# Surface energy and minimum direct gap of films that contain selenium

The entries in the table are the surface energy and minimum direct gap of 20 films that contain selenium, computed with r2SCAN in the unnamed plane-wave code.

| crystal | crystal structure | film | surface energy (J/m²) | minimum direct gap (eV) |
|---|---|---|---|---|
| Ag2SiSe3(100) | Cmc2_1 | 6.0 Å | 0.16 | 2.1 |
| PbSe(001) | rock salt | 6.2 Å | 0.17 | 1.7 |
| CdHg2Se2S(100) | Cmc2_1 | 19.2 Å | 0.17 | 0.8 |
| CdHg2Te2Se(11-20) | P3m1 | 6.9 Å | 0.21 | 1.3 |
| Pb2SeS(110) | P4mm | 9.2 Å | 0.28 | 1.2 |
| Bi2SeO6(110) | Ccce | 8.0 Å | 0.28 | 3.1 |
| Be4CdSe2S3(11-20) | R3m | 3.6 Å | 0.30 | 3.6 |
| Be3CdSeS3(11-20) | R3m | 5.4 Å | 0.34 | 2.3 |
| InAgSe2(110) | I-42d | 10.7 Å | 0.35 | 1.3 |
| Pb7Se2S5(110) | C2/m | 8.2 Å | 0.37 | 1.5 |
| Sr5TeSe4(001) | I4/m | 12.6 Å | 0.38 | 2.6 |
| Zn4SeS3(11-20) | P3m1 | 3.8 Å | 0.38 | 3.5 |
| Pb5Te2Se2S(11-20) | R3m | 6.6 Å | 0.44 | 1.0 |
| Zn2Cd2SeS3(11-20) | R3m | 6.0 Å | 0.47 | 2.3 |
| Mg4Se3S(11-20) | P-6m2 | 8.9 Å | 0.48 | 2.9 |
| MgSe(11-20) | wurtzite | 6.3 Å | 0.53 | 3.4 |
| Mg2ZnSe2S(100) | Cmc2_1 | 18.5 Å | 0.54 | 3.2 |
| ScInSe2(11-20) | R3m | 5.7 Å | 0.55 | 1.3 |
| Mg2ZnCdSe4(100) | I-42m | 11.8 Å | 1.14 | 0.9 |
| ZrSeO(001) | P2_13 | 11.6 Å | 1.27 | 2.0 |

Of the crystals listed, ZrSeO(001) has the highest surface energy, 1.27 J/m², and Ag2SiSe3(100) the lowest, 0.16 J/m². Between the minimum direct gap and the surface energy there is no clear relation in this table.